For each of 14 point defects in crystals that contain molybdenum the table gives outward shift of the neighbours, maximum atomic spin moment, defect formation energy and maximum shift of a host atom from rev-vdW-DF2 calculations run in VASP 6.6.1.

```
crystal     crystal structure                                                                      defect  mean outward shift of neighbours (Å)  max. spin moment of an atom (μB)  defect formation energy (eV)  max. shift of a host atom (Å)
MoSe2                P6_3/mmc                                         Mo-on-Se antisite, cell of 24 atoms                                -0.067                             1.502                         3.889                            0.1
VMoTe4                  P-6m2                                                Mo vacancy, cell of 23 atoms                                -0.066                             0.841                         2.949                            0.1
WMoSe4                  P-6m2                          Mo-on-Se antisite (next to 3 Mo), cell of 24 atoms                                -0.061                             1.513                         4.957                            0.1
WMo3Se4S4                  Pm                           Mo-on-Se antisite (site 2 of 4), cell of 24 atoms                                -0.099                             1.553                         4.822                            0.1
WMoTe3Se                 P3m1                            W-on-Te antisite (site 2 of 3), cell of 24 atoms                                -0.178                             0.001                         4.543                            0.2
Mo2TeSeS2                P3m1                           Mo-on-Se antisite (site 2 of 2), cell of 36 atoms                                -0.117                             1.544                         4.554                            0.1
TiMoTe3Se                P3m1                                                Ti vacancy, cell of 23 atoms                                 0.074                             0.001                         3.459                            0.2
Mo4TeSe4S3               P3m1                            Mo-on-S antisite (site 1 of 3), cell of 36 atoms                                -0.234                             1.315                         5.030                            0.3
VMoTe3Se                 P3m1                                                 V vacancy, cell of 23 atoms                                 0.016                             0.000                         1.855                            0.0
MoSeS                   P-6m2  Mo-on-S antisite, +2% biaxial strain in the (0001) plane, cell of 24 atoms                                -0.060                             1.667                         5.251                            0.1
MoS2                 P6_3/mmc                                          Mo-on-S antisite, cell of 24 atoms                                -0.060                             1.643                         8.307                            0.1
WMoSe2S2                 P3m1                           W-on-Se antisite (next to 3 Mo), cell of 24 atoms                                -0.053                             1.158                         5.740                            0.1
W3MoSe8                 P-6m2                           Mo-on-Se antisite (site 2 of 4), cell of 36 atoms                                -0.151                             1.357                         4.852                            0.2
WMoTe3S                 P-3m1                                                 W vacancy, cell of 35 atoms                                -0.088                             0.000                         2.562                            0.1
```

With almost equal maximum atomic spin moments, 1.667 μB for the Mo-on-S antisite in MoSeS and 1.643 μB for the Mo-on-S antisite in MoS2, the two crystals still differ clearly in defect formation energy: 5.251 eV against 8.307 eV. A larger maximum atomic spin moment generally goes with a higher defect formation energy here, though not in every case. The tendency fails for the Mo-on-Se antisite in WMo3Se4S4 compared with the W-on-Se antisite in WMoSe2S2. Its maximum atomic spin moment is larger (1.553 μB against 1.158 μB), but its defect formation energy is lower (4.822 eV against 5.740 eV). The Mo-on-Se antisite in Mo2TeSeS2 is another exception: its maximum atomic spin moment is larger than that of the Mo-on-S antisite in Mo4TeSe4S3 (1.544 μB against 1.315 μB), yet its defect formation energy, 4.554 eV, is lower than the 5.030 eV of the Mo-on-S antisite in Mo4TeSe4S3. Reference for defect energies: neutral defects, atoms exchanged with the pure elements.